We calculated the density, band gap and minimum optical phonon frequency of 9 crystals of space group Fm-3m that contain bismuth with PBEsol in VASP 6.6.1. The table reports the results.

| crystal | density (g/cm³) | band gap (eV) | min. optical phonon at Γ (cm⁻¹) |
|---|---|---|---|
| Au3Bi | 16.65 | 0.000 | 57.8 |
| Hg3Bi | 13.46 | 0.000 | 52.0 |
| In3Bi | 8.35 | 0.000 | 59.0 |
| TaSn2BiO6 | 7.88 | 0.145 | -232.7 |
| Rb2NbBiO6 | 6.77 | 0.168 | 127.6 |
| Cs2NaBiF6 | 5.32 | 4.952 | 38.5 |
| Sr6BiPN2 | 4.97 | 0.291 | -44.5 |
| NaBiF6 | 3.61 | 2.898 | -27.6 |
| KNa2BiF6 | 3.28 | 3.345 | -136.9 |

The density mostly falls as the band gap rises. The tendency does not hold for Cs2NaBiF6 and NaBiF6. Although the band gap is larger for Cs2NaBiF6, at 4.952 eV compared with 2.898 eV, its density of 5.32 g/cm³ is higher than the 3.61 g/cm³ of NaBiF6. A mean band gap of 3.732 eV holds for the 3 crystals that contain sodium. The rest have a mean of 0.101 eV.

Some frequencies in the table are given as negative values. These values represent imaginary frequencies. They show that the structure is not stable in its present form. These calculations say nothing about whether every crystal listed can be made. A few exist only on paper.